## Computed maximum atomic spin moment and density of states near the Fermi level of selected films with (0001) faces

The table below gives the maximum atomic spin moment and density of states near the Fermi level of 11 films with (0001) faces, which I calculated with PBE in FLEUR. I took the structures from an earlier relaxation at the PBEsol level.

```
crystal       crystal structure                     film  max. spin moment of an atom (μB)  DOS within 0.2 eV of the Fermi level (states/eV per atom)
FeCoPd(0001)                  –  12 Å, Pd at the surface                              2.65                                                        0.8
Zr3Ti2(0001)                  –  13 Å, Ti at the surface                              0.59                                                        1.3
Ni(0001)                    hcp                    6.0 Å                              0.73                                                        2.0
NiPtIr(0001)                  –  13 Å, Ir at the surface                              0.82                                                        1.5
NiPtRh(0001)                  –  13 Å, Rh at the surface                              0.98                                                        1.3
NiPt2(0001)                   –  13 Å, Pt at the surface                              0.95                                                        1.4
Mn3Sn(0001)            P6_3/mmc                    8.5 Å                              2.65                                                        1.1
Co(0001)               P6_3/mmc                   13.9 Å                              1.80                                                        1.0
Fe3Ni2(0001)               R-3m                    8.1 Å                              3.00                                                        1.2
NiPdPt(0001)                  –  13 Å, Pd at the surface                              0.96                                                        1.5
FeCo(0001)                    –   8 Å, Fe at the surface                              2.43                                                        1.2
```

The maximum atomic spin moment ranges from 0.59 μB for Zr3Ti2(0001) to 3.00 μB for Fe3Ni2(0001). Crystals with a higher density of states near the Fermi level mostly have a smaller maximum atomic spin moment. NiPdPt(0001) and Zr3Ti2(0001) go against this: NiPdPt(0001) has the higher density of states near the Fermi level of the two (1.5 states/eV per atom against 1.3 states/eV per atom), yet its maximum atomic spin moment is larger (0.96 μB against 0.59 μB). Another case I noted: the density of states near the Fermi level of Fe3Ni2(0001) is higher than that of Co(0001) (1.2 states/eV per atom and 1.0 states/eV per atom), while its maximum atomic spin moment, at 3.00 μB, is larger than the 1.80 μB I obtained for Co(0001). I find a mean maximum atomic spin moment of 2.69 μB for the 3 crystals that contain iron and of 1.19 μB for the remainder.